The mean nearest-neighbour distance and effective electron mass in this table were calculated for 8 crystals of space group Pmm2 that contain oxygen with r2SCAN. The calculations were run in VASP. These results do not establish that every crystal listed can be made. Some of them are known only from calculations.

```
crystal,mean nearest-neighbour distance (Å),electron mass (mₑ)
BaSn2PbO6,2.1841,0.253
SiGe2SnO8,1.8461,0.284
ZrSiGe2O6,1.8503,0.387
YTaPb2O6,2.0608,0.401
BaSrTiPbO6,2.1178,0.484
KLaTi2O6,2.1009,0.662
BaSrTi2O6,2.0787,0.697
TaNbO5,1.8793,0.708
```

The effective electron mass does not follow the mean nearest-neighbour distance in any clear way here. Of all entries, SiGe2SnO8 has the smallest mean nearest-neighbour distance at 1.8461 Å, and BaSn2PbO6 the largest at 2.1841 Å.